**Films with (110) faces: surface energy and density of states near the Fermi level**

Here are 14 films with (110) faces, each with its surface energy and density of states near the Fermi level. The numbers come from calculations with PBE, run in GPAW.

```
crystal	crystal structure	film	surface energy (J/m²)	DOS within 0.2 eV of the Fermi level (states/eV per atom)
TiTaRe2(110)	Heusler	4.5 Å	2.899	1.2
Ti2CN(110)	P4/mmm	8.6 Å	1.356	0.3
ZrTi2N3(110)	I4/mmm	6.6 Å	1.204	0.4
CdCu2(110)	I4/mmm	4.4 Å	0.893	0.4
TiCoAuMo(110)	P4mm	9.0 Å	1.754	1.2
AlFe(110)	CsCl type	10.2 Å	1.885	1.0
Li2PtSb(110)	F-43m	4.5 Å	0.556	0.4
CoSi2(110)	fluorite	11.4 Å	1.675	0.5
ScRu(110)	CsCl type	4.5 Å	1.833	1.8
NiSi2(110)	fluorite	3.8 Å	1.203	0.4
LuAu(110)	CsCl type	5.0 Å	1.024	0.6
IrRu(110)	P4/mmm	5.7 Å	3.103	1.4
Ta2RuRe(110)	Heusler	6.8 Å	2.625	0.8
Fe(110)	fcc	9.9 Å	2.476	1.3
```

IrRu(110) has the highest surface energy in the table. The lowest belongs to Li2PtSb(110). Crystals with a higher density of states near the Fermi level tend to have a higher surface energy as well. The tendency does not hold for ScRu(110) and TiTaRe2(110). Of the two, ScRu(110) has the higher density of states near the Fermi level, at 1.8 states/eV per atom compared with 1.2 states/eV per atom. But its surface energy of 1.833 J/m² is lower than the 2.899 J/m² of TiTaRe2(110). The 3 crystals that contain ruthenium have a mean surface energy of 2.520 J/m². The others average 1.539 J/m².